Crystals of space group P4/mmm: calculated elastic constant C33 and shear modulus

This section collects the elastic constant C33 and shear modulus of 15 crystals of space group P4/mmm. Every value was obtained from PET-OMat-S calculations carried out in UPET 0.3.1.

```
crystal,C33 (GPa),shear modulus (GPa)
TaVP2,372,57.68
Mg6AuPd,66,18.88
CoCu2Ag,152,45.50
Ba2CeCrS6,118,22.04
Al3Cu2Pt,219,27.54
SrYFe2O5,146,56.02
CdSnO2,166,36.04
LaTiSO2,213,45.72
Mn2NiPd,175,47.92
Al3Cu2Ru,197,72.46
TiTa2Ru3,288,72.16
YCd4PO4,126,32.50
Ti3TaCu2,154,44.03
AlInPt5,215,51.24
BaSrTa2O6,345,74.27
```

Sorting the crystals by shear modulus reveals a general tendency for the elastic constant C33 to be higher where the shear modulus is higher. The trend does not hold for every pair. For SrYFe2O5 the shear modulus is 56.02 GPa, higher than the 27.54 GPa of Al3Cu2Pt, but the elastic constant C33 of SrYFe2O5 is 146 GPa, which is lower than the 219 GPa found for Al3Cu2Pt.